# The mean nearest-neighbour distance and maximum atomic spin moment of crystals of space group F-43m

For this comparison I took 12 crystals of space group F-43m and calculated their mean nearest-neighbour distance and maximum atomic spin moment with PBEsol, using VASP. Unlike the other values, the mean atomic mass comes straight from the chemical formula.

\begin{tabular}{lrrr}
\hline
crystal & mean nearest-neighbour distance (Å) & mean atomic mass (u) & max. spin moment of an atom (μB) \\
\hline
CsNaMnH6 & 1.935 & 24.10 & 3.0 \\
VMnCr4O8 & 1.967 & 31.56 & 4.2 \\
MnFe4CoO8 & 1.918 & 33.23 & 4.0 \\
CsKMnF6 & 2.092 & 37.88 & 2.7 \\
Cr4AlCuS8 & 2.290 & 39.64 & 2.8 \\
MnCoRuSi & 2.478 & 60.76 & 2.9 \\
CaMn4ZnSe8 & 2.533 & 68.36 & 3.7 \\
GdScFe4 & 2.607 & 70.93 & 6.6 \\
AlMo4Se8 & 2.435 & 80.20 & 0.2 \\
CoAg2Sn & 2.751 & 98.35 & 0.9 \\
LaGdPd4 & 2.864 & 120.31 & 6.8 \\
Fe2PtPb & 2.715 & 128.49 & 2.9 \\
\hline
\end{tabular}

I see a general tendency for the mean nearest-neighbour distance to be larger when the mean atomic mass is higher. It is a tendency, not a law. The tendency does not hold for AlMo4Se8 compared with CaMn4ZnSe8. Although the mean atomic mass of AlMo4Se8 is higher (80.20 u against 68.36 u), its mean nearest-neighbour distance, 2.435 Å, is smaller than the 2.533 Å of CaMn4ZnSe8.